For 8 crystals of space group P3m1, the lattice parameter a, band gap, maximum zone-centre phonon frequency without LO shift and minimum optical phonon frequency given below were calculated with RPBE in VASP 6.6.1.

| crystal | a (Å) | band gap (eV) | max. phonon at Γ, no LO shift (cm⁻¹) | min. optical phonon at Γ (cm⁻¹) |
|---|---|---|---|---|
| MgSiN2 | 3.13 | 1.4 | 1014.54 | 208.4 |
| MgSiSbN | 3.82 | 0.2 | 834.43 | 116.7 |
| Zn2SeS | 4.00 | 1.4 | 271.76 | 63.9 |
| AlInAsP | 4.14 | 0.6 | 352.48 | 70.5 |
| Zn2TeSe | 4.27 | 0.5 | 187.22 | 50.6 |
| ZnHgSe2 | 4.29 | 0.0 | 182.34 | 34.9 |
| SiGeSn2 | 4.38 | 0.0 | 319.50 | 43.1 |
| HgPbSe2 | 4.52 | 0.3 | 145.91 | 16.0 |

The minimum optical phonon frequency broadly decreases as the lattice parameter a increases across the table. Compared with Zn2SeS, AlInAsP has a larger lattice parameter a (4.14 Å against 4.00 Å) but a higher minimum optical phonon frequency (70.5 cm⁻¹ against 63.9 cm⁻¹), contrary to the trend. The 3 crystals that contain silicon have a mean minimum optical phonon frequency of 122.7 cm⁻¹, the others one of 47.2 cm⁻¹. Band gaps calculated with RPBE are usually smaller than measured ones.